### Films that contain silicon, calculated density of states near the Fermi level and work function

In the table below, 12 films that contain silicon are listed together with their density of states near the Fermi level and work function, which were calculated with PBEsol using VASP 6.6.1.

```
crystal            crystal structure                     film  DOS within 0.2 eV of the Fermi level (states/eV per atom)  work function (eV)
ZrHf3Si4(100)                      –  14 Å, Zr at the surface                                                      0.533                 2.7
Ni2PdPtSi4(010)                    –  12 Å, Pd at the surface                                                      0.464                 4.4
NiIrSi2(100)                  Pmn2_1                    3.4 Å                                                      0.718                 4.6
IrRuSi4(11-20)                  R-3m                    7.6 Å                                                      0.481                 4.9
CoNiSi2(010)                       –  12 Å, Co at the surface                                                      0.491                 4.3
CoWSi(100)                      Pnma                   12.0 Å                                                      0.850                 4.9
WSiGe(100)                    P4/nmm                    9.8 Å                                                      0.554                 4.8
Co2CuAuSi4(010)                    –  11 Å, Au at the surface                                                      0.533                 4.3
SiP2(001)                       Pa-3                    8.5 Å                                                      0.088                 5.0
WSi2(110)                     I4/mmm                   11.4 Å                                                      0.473                 4.4
TiIrSi2(100)                  P2_1/m                    9.2 Å                                                      0.657                 4.1
Ca2MgCdSi2(11-20)                  –   9 Å, Cd at the surface                                                      0.601                 4.0
```

The density of states near the Fermi level and the work function do not appear to be related in any clear way here.